## Crystals of space group P6_3/mmc: Debye temperature and elastic constant C33

Listed below are 17 crystals of space group P6_3/mmc together with their Debye temperature and elastic constant C33, as calculated in MACE 0.3.16 at the MACE-MPA-0 level.

```
crystal    elastic Debye temperature (K)  C33 (GPa)
ScZnTl                             272.5      125.7
LiTaO2                             500.7      356.1
Ta4Al3C6                           566.9      371.7
Zn4AlGaO7                          455.9      269.0
In2CuSn3                           143.6       50.6
Ti2In                              380.1      232.4
Ti2Al3C4                           863.1      314.2
Sb2CS                              317.0      200.4
CsTaCl3                            149.4       74.2
ZrAlNi2                            440.8      262.6
ThPd3                              257.5      204.3
Ti3AlC2                            697.4      201.4
Al                                 399.0      117.6
GdCdHg                             194.2       67.7
Mg2In2O5                           410.4      186.4
Zr4AlC3                            617.5      344.2
NbNi3                              469.9      356.1
```

The elastic constant C33 ranges from 50.6 GPa for In2CuSn3 up to 371.7 GPa for Ta4Al3C6. There is a tendency, rather than a strict rule, for a higher Debye temperature to accompany a higher elastic constant C33. The trend does not hold for Ti3AlC2 and Zn4AlGaO7. Although the Debye temperature of Ti3AlC2 is higher (697.4 K against 455.9 K), its elastic constant C33 of 201.4 GPa is lower than the 269.0 GPa of Zn4AlGaO7. The mean elastic constant C33 is 286.4 GPa among the 5 crystals that contain carbon and 191.9 GPa among those that do not.